### Bulk modulus, elastic constant C33 and mean nearest-neighbour distance of crystals of four elements

Here are 8 crystals of four elements together with their bulk modulus, elastic constant C33 and mean nearest-neighbour distance. These values are calculated, not measured: the method is PBEsol+U, and the program is the unnamed code.

```
crystal      structure  bulk modulus (GPa)  C33 (GPa)  mean nearest-neighbour distance (Å)
Ba2ZrSnO6       P4/mmm              157.81        308                                 2.24
KLaSn2O6        P4/mmm              157.27        301                                 2.18
KLaZr2O6        P4/mmm              166.83        347                                 2.22
Mg3Zn2CdSe6       P31m               53.06         87                                 2.50
Mg3Zn2CdO6        P31m              124.37        164                                 1.99
Ba2ZrTiO6       P4/mmm              168.45        323                                 2.17
Ba2ZrHfO6       P4/mmm              166.24        333                                 2.25
HfTiPb2O6         P4mm              125.08        137                                 2.05
```

Now compare bulk modulus with elastic constant C33. On the whole, the crystals with a higher bulk modulus are also the ones whose elastic constant C33 is higher. A departure from this is found for Ba2ZrTiO6 and KLaZr2O6. Although the bulk modulus of Ba2ZrTiO6 is higher (168.45 GPa versus 166.83 GPa), its elastic constant C33 is lower (323 GPa versus 347 GPa). The elastic constant C33 ranges from 87 GPa for Mg3Zn2CdSe6 up to 347 GPa for KLaZr2O6. Splitting the table helps here. The 4 crystals that contain zirconium average 328 GPa in elastic constant C33, while the rest average 172 GPa. Keep in mind that some of these crystals exist only on paper, and calculations of this kind cannot tell us whether all of them can be made.